# Table: band gaps for crystals that contain gallium

Below are calculated band gaps for 8 crystals that contain gallium. The method throughout is PBEsol, and the code is SIESTA 5.4.2. The atomic positions and cell shapes used here were obtained earlier with r2SCAN. Unlike the other columns, the mean atomic mass is simply worked out from the formula.

| crystal | structure | mean atomic mass (u) | band gap (eV) |
|---|---|---|---|
| ScGaN2 | P3m1 | 35.7 | 2.1 |
| V2GaC | P6_3/mmc | 45.9 | 0.0 |
| Ga2PN | P3m1 | 46.1 | 0.0 |
| AlGaIn2N4 | P3m1 | 47.8 | 0.6 |
| Al5GaAs6 | P3m1 | 54.5 | 1.4 |
| Ga2In2AsN3 | P3m1 | 60.8 | 0.0 |
| Ga6In2As5N3 | Pm | 66.5 | 0.0 |
| Mg2GaAgSe4 | Pmn2_1 | 67.8 | 1.6 |

Plotting the band gap against the mean atomic mass for this set gives no clear pattern. The 3 crystals that contain indium have a mean band gap of 0.2 eV. The others average 1.0 eV.